This table lists the band gap and surface energy of 15 films that contain thallium. We calculate all values with PBE in VASP.

| crystal | crystal structure | film | band gap (eV) | surface energy (J/m²) |
|---|---|---|---|---|
| Al2Tl2CoAu(11-20) | R-3m | 8.4 Å | 0.000 | 0.816 |
| GdTl3(111) | Cu3Au type | 5.5 Å | 0.000 | 0.541 |
| TlBiSe2(11-20) | R-3m | 6.5 Å | 0.000 | 0.456 |
| AlTlAsP(010) | Pm | 10.4 Å | 0.868 | 0.412 |
| TlSbTe2(11-20) | R-3m | 6.7 Å | 0.000 | 0.369 |
| InTl(11-20) | R-3m | 5.2 Å | 0.000 | 0.324 |
| TlAs(110) | zinc blende | 9.0 Å | 0.268 | 0.278 |
| Tl2Au(101) | I4/mcm | 9.1 Å | 0.000 | 0.258 |
| RbTlSnF6(11-20) | P3m1 | 12.4 Å | 4.852 | 0.179 |
| KTl2Bi(110) | Heusler | 5.8 Å | 0.000 | 0.174 |
| TlAgSe(010) | Pnma | 9.4 Å | 1.278 | 0.168 |
| Tl2CdSnTe4(100) | I-42m | 4.3 Å | 0.650 | 0.144 |
| KTlI2(110) | P4/mmm | 6.1 Å | 2.774 | 0.084 |
| CsTlICl(110) | P4mm | 10.5 Å | 2.921 | 0.069 |
| TlCl(001) | rock salt | 6.5 Å | 3.426 | 0.044 |

In most cases, a crystal whose surface energy is higher has a smaller band gap. The tendency does not hold for AlTlAsP(010) and KTl2Bi(110). Although AlTlAsP(010) has a higher surface energy (0.412 J/m², against 0.174 J/m² for KTl2Bi(110)), its band gap of 0.868 eV is larger than the 0.000 eV of KTl2Bi(110). At 0.816 J/m², the surface energy of Al2Tl2CoAu(11-20) is the highest in the table. TlCl(001) sits at the other end with 0.044 J/m².